### Point defects in crystals that contain palladium and their calculated change in volume per atom, distance to the site's neighbours and substitution energy

We used Quantum ESPRESSO 7.5 with PBEsol to calculate the change in volume per atom, distance to the site's neighbours and substitution energy of 12 point defects in crystals that contain palladium, and the table summarizes what came out.

```
crystal    crystal structure                      defect  change in volume (%)  mean distance to neighbours (Å)  substitution energy (eV)
BaPd2As2              I4/mmm  Cs-doped, cell of 25 atoms                  6.23                            3.661                     2.467
SrPd2As2              I4/mmm   Y-doped, cell of 25 atoms                 -1.43                            3.299                    -0.108
AuPd                    R-3m  Ag-doped, cell of 32 atoms                 -0.12                            2.808                    -0.066
PdSe2                   Pa-3   I-doped, cell of 24 atoms                  1.52                            2.787                     0.490
Pd                       fcc  Ni-doped, cell of 27 atoms                 -0.89                            2.706                     0.270
TiPdGe                 P-62m  Sb-doped, cell of 27 atoms                  2.12                            2.677                     0.625
Ti5Pd3Si8                 Pm  Au-doped, cell of 32 atoms                  0.94                            2.651                     1.563
CuPd               CsCl type  Ag-doped, cell of 32 atoms                  1.40                            2.650                     0.510
SrPd2Ge2              I4/mmm  Au-doped, cell of 25 atoms                  0.83                            2.573                     0.554
LiPd               CsCl type  Pt-doped, cell of 32 atoms                 -0.28                            2.538                    -0.103
Ba2PdO3                 Immm   F-doped, cell of 30 atoms                  0.86                            2.239                    -1.473
Sr2PdO3                 Immm  Au-doped, cell of 30 atoms                  1.04                            2.048                     1.033
```

On the whole, crystals with a larger change in volume per atom also tend to have a higher substitution energy, although the trend is not without exceptions. A counterexample is F-doped Ba2PdO3, whose change in volume per atom (0.86 %) is larger than that of Ni-doped Pd (-0.89 %) but whose substitution energy (-1.473 eV) is lower than the value for Ni-doped Pd (0.270 eV).

The defect energies refer to neutral defects, with atoms exchanged with the pure elements.